The calculations used r2SCAN in the unnamed plane-wave code and cover 16 crystals of space group P-3m1. For each, the table gives the density, formation energy and mean nearest-neighbour distance.

| crystal | density (g/cm³) | formation energy (eV/atom) | mean nearest-neighbour distance (Å) |
|---|---|---|---|
| Hf2TiC2N | 10.677 | -1.4091 | 2.2436 |
| HfAu2PbO4 | 10.674 | -1.3341 | 2.0684 |
| Zr2TaC3 | 8.960 | -0.9906 | 2.2902 |
| Zn5Cd2Ni5 | 8.320 | 0.0073 | 2.5038 |
| In3Ag | 7.915 | 0.0414 | 3.0544 |
| HfTi2C3 | 7.850 | -1.0340 | 2.2076 |
| Al3NiRh2 | 7.450 | -0.9527 | 2.5300 |
| Zr2NbCN2 | 7.334 | -1.4007 | 2.2716 |
| Zr2TiN3 | 6.721 | -1.9031 | 2.2226 |
| Cu2AuCl3 | 6.661 | -0.2723 | 2.5339 |
| Sr5Ta2Nb2O15 | 6.364 | -3.2662 | 2.0546 |
| W2MoO9 | 6.158 | -2.1623 | 1.8962 |
| YNbBe2SiGe | 5.458 | -0.5641 | 2.3851 |
| Sr3Zr2NbO9 | 5.437 | -3.3734 | 2.2067 |
| Al3Co2 | 4.945 | -0.3652 | 2.4009 |
| TiAl5 | 3.129 | -0.0828 | 2.7999 |

In3Ag shows the largest mean nearest-neighbour distance, 3.0544 Å. At the other end, W2MoO9 has the smallest mean nearest-neighbour distance, 1.8962 Å. There is a tendency for the formation energy to be higher where the mean nearest-neighbour distance is larger.

The tendency does not hold for Zr2TiN3 and HfAu2PbO4. Although Zr2TiN3 has a larger mean nearest-neighbour distance, 2.2226 Å compared with 2.0684 Å, its formation energy of -1.9031 eV/atom is lower than the -1.3341 eV/atom of HfAu2PbO4. Zr2TiN3 and Sr3Zr2NbO9 have nearly the same mean nearest-neighbour distance, 2.2226 Å and 2.2067 Å, but their formation energy differs clearly, -1.9031 eV/atom against -3.3734 eV/atom.